### Table of density, lattice parameter b and density of states near the Fermi level for crystals of space group C222 that contain tin

This entry gives the calculated density, lattice parameter b and density of states near the Fermi level for 6 crystals of space group C222 that contain tin, obtained with PBE in Quantum ESPRESSO.

| crystal | density (g/cm³) | b (Å) | DOS within 0.2 eV of the Fermi level (states/eV per atom) |
|---|---|---|---|
| PdPtSn8 | 8.34 | 11.6484 | 0.4 |
| NiAuSn8 | 8.02 | 11.6537 | 0.4 |
| CuAuSn8 | 7.91 | 11.7086 | 0.4 |
| AuPdSn8 | 8.15 | 11.7790 | 0.4 |
| CuPdSn8 | 7.52 | 11.8173 | 0.4 |
| AgPdSn8 | 7.55 | 11.8507 | 0.4 |

As a rule, the density is lower where the lattice parameter b is larger, with some exceptions. Compared with NiAuSn8, AuPdSn8 has a larger lattice parameter b (11.7790 Å against 11.6537 Å) and still a density that is higher (8.15 g/cm³ against 8.02 g/cm³). The table places AgPdSn8 at the top in lattice parameter b with 11.8507 Å and PdPtSn8 at the bottom with 11.6484 Å. PBE usually gives volumes slightly larger than measured, and so densities slightly too low.